# Results table: density and c-axis lattice thermal conductivity at 300 K of crystals that contain arsenic

The table below lists the density and c-axis lattice thermal conductivity at 300 K of 10 crystals that contain arsenic, calculated with PBEsol in the unnamed code.

```json
[
  {"crystal": "AlIn5As2P4 (P3m1)", "density (g/cm³)": 4.713, "c-axis lattice thermal conductivity at 300 K (W/(m K))": 7},
  {"crystal": "CdPbAs2 (I-42d)", "density (g/cm³)": 6.617, "c-axis lattice thermal conductivity at 300 K (W/(m K))": 7},
  {"crystal": "AlGa2In2As5 (R3m)", "density (g/cm³)": 5.147, "c-axis lattice thermal conductivity at 300 K (W/(m K))": 10},
  {"crystal": "AlGaSbAs (P3m1)", "density (g/cm³)": 4.735, "c-axis lattice thermal conductivity at 300 K (W/(m K))": 11},
  {"crystal": "Ga2SbAs (P3m1)", "density (g/cm³)": 5.451, "c-axis lattice thermal conductivity at 300 K (W/(m K))": 11},
  {"crystal": "Ga7Sb2As4P (R3m)", "density (g/cm³)": 5.266, "c-axis lattice thermal conductivity at 300 K (W/(m K))": 12},
  {"crystal": "Al6SbAs3P2 (P3m1)", "density (g/cm³)": 3.437, "c-axis lattice thermal conductivity at 300 K (W/(m K))": 12},
  {"crystal": "AlGa4As2P3 (R3m)", "density (g/cm³)": 4.304, "c-axis lattice thermal conductivity at 300 K (W/(m K))": 19},
  {"crystal": "GaB2SbAs2 (P3m1)", "density (g/cm³)": 5.612, "c-axis lattice thermal conductivity at 300 K (W/(m K))": 31},
  {"crystal": "B3SbAsP (P3m1)", "density (g/cm³)": 5.048, "c-axis lattice thermal conductivity at 300 K (W/(m K))": 86}
]
```

Density ranges from 3.437 g/cm³ for Al6SbAs3P2 up to 6.617 g/cm³ for CdPbAs2. Sorting by c-axis lattice thermal conductivity at 300 K does not bring the densities into any recognisable pattern.